We computed the density of states near the Fermi level and Fermi velocity of 19 crystals of two elements at the vdW-DF-C09 level in SIESTA, and the table gathers the values. We used structures that had previously been relaxed with PBEsol. The mean atomic mass needs no calculation beyond the formula of each crystal.

```
crystal	DOS within 0.2 eV of the Fermi level (states/eV per atom)	mean atomic mass (u)	mean Fermi velocity (×10⁵ m/s)
ScPt3 (Cu3Au type)	0.670	157.5	4.0
NiAu (C2/m)	1.224	127.8	2.2
TaCo (WC type)	1.439	119.9	2.8
CoRh3 (Cmmm)	1.768	91.9	3.1
AlRu3 (Fm-3m)	0.988	82.5	2.1
NbNi3 (I4/mmm)	0.421	67.2	4.0
MoP (WC type)	0.380	63.5	6.3
CoCu3 (Cmmm)	0.713	62.4	3.9
CoCu (R-3m)	1.032	61.2	3.3
CoCu (CsCl type)	0.829	61.2	3.2
NiCu (C2/m)	1.096	61.1	2.3
NiCu (R-3m)	0.866	61.1	3.5
FeCo (WC type)	1.692	57.4	2.6
AlCu3 (Fm-3m)	0.264	54.4	11.9
TiCo (WC type)	1.335	53.4	2.2
Ti3Co (P4/mmm)	1.237	50.6	2.2
NiSi (Pmmn)	0.273	43.4	5.9
Al3Co (P4/mmm)	0.452	35.0	5.8
TiN (rock salt)	0.398	30.9	7.4
```

On the whole, the Fermi velocity falls as the density of states near the Fermi level rises. The trend does not hold for CoRh3 and AlRu3. Although the density of states near the Fermi level of CoRh3 is higher (1.768 states/eV per atom versus 0.988 states/eV per atom), its Fermi velocity (3.1 ×10⁵ m/s) is higher than that of AlRu3 (2.1 ×10⁵ m/s). At the top end of the density of states near the Fermi level values sits CoRh3 with 1.768 states/eV per atom. At the bottom end is AlCu3 with 0.264 states/eV per atom. Splitting the table, we find a mean density of states near the Fermi level of 1.166 states/eV per atom for the 9 crystals that contain cobalt and of 0.658 states/eV per atom for all others.